This page collects 19 crystals that contain titanium together with their volume per atom and minimum direct gap, which we calculated with r2SCAN using VASP. While the other values are calculated, the mean atomic mass is read off from the composition given by the formula.

```
crystal	structure	mean atomic mass (u)	volume per atom (Å³)	minimum direct gap (eV)
TiSnO4	Cc	38.4	23.890	4.53
TiCu2HgS4	I-42m	63.0	20.196	0.59
MgTiS3	P1	33.7	20.013	0.41
Ba4Ti3O10	Cmce	50.2	13.887	2.48
BaTiO3	P3m1	46.6	13.789	2.38
Ti2GePbO6	P4mm	47.2	13.242	2.72
TiC	zinc blende	29.9	13.171	0.69
CaTiMoO6	P312	31.1	12.630	3.15
SrTi3Pb2O9	Amm2	52.6	12.354	2.70
Ti3SnPb2O9	P4/mmm	54.7	12.168	1.62
Mg2TiGeO6	Cc	26.5	12.048	4.29
SrTiO3	Amm2	36.7	11.991	2.68
KTi2BiO6	P4/mmm	44.0	11.851	2.60
KYTi2O6	Amm2	32.0	11.752	3.12
Lu2MgTiO6	P4/mmm	51.8	11.057	2.99
TiMnO3	R-3	30.2	10.779	1.99
TiRuO3	R-3	39.4	10.444	0.74
Zr2TiO6	I4/mmm	36.3	10.440	1.92
Li2TiN2	P-3m1	18.0	8.776	1.80
```

- TiSnO4 shows the largest minimum direct gap in this set, 4.53 eV, and MgTiS3 the smallest, 0.41 eV.
- We could not find any clear connection between the minimum direct gap and the mean atomic mass in these crystals.
- For the 15 crystals that contain oxygen, the minimum direct gap averages 2.66 eV, whereas the other crystals come to 0.87 eV on average.

These results say nothing about whether every crystal listed here can be synthesised, and some are known only from calculations.